**Elastic constant C33, Debye temperature, minimum optical phonon frequency and elastic constant C13 for a set of crystals of two elements**

The table lists the elastic constant C33, Debye temperature, minimum optical phonon frequency and elastic constant C13 of 8 crystals of two elements, calculated with optB88-vdW in VASP 6.6.1.

| crystal | structure | C33 (GPa) | elastic Debye temperature (K) | min. optical phonon at Γ (cm⁻¹) | C13 (GPa) |
|---|---|---|---|---|---|
| SiSn | wurtzite | 126.1 | 313.42 | 46.2 | 21.53 |
| Zn3Pt | P-6m2 | 169.8 | 223.54 | 64.0 | 83.88 |
| SiGe | wurtzite | 180.2 | 448.89 | 67.6 | 22.03 |
| Ta3In | P4/mmm | 192.7 | 277.74 | 104.4 | 117.33 |
| InMo3 | P4/mmm | 192.6 | 339.78 | 110.4 | 133.34 |
| NbMo2 | I4/mmm | 396.0 | 414.49 | 183.4 | 149.24 |
| Al3Co2 | P-3m1 | 288.9 | 554.30 | 192.9 | 73.87 |
| SiC | wurtzite | 538.6 | 1151.68 | 261.0 | 44.27 |

SiC has the highest Debye temperature in the table, 1151.68 K, and Zn3Pt the lowest, 223.54 K. In most pairs of crystals, the one with the higher minimum optical phonon frequency also has the higher Debye temperature. The trend fails for InMo3 against SiGe. With the higher minimum optical phonon frequency (110.4 cm⁻¹ against 67.6 cm⁻¹), InMo3 has the lower Debye temperature (339.78 K against 448.89 K). Averaged over the 3 crystals that contain silicon, the Debye temperature is 638.00 K, against 361.97 K for the remainder.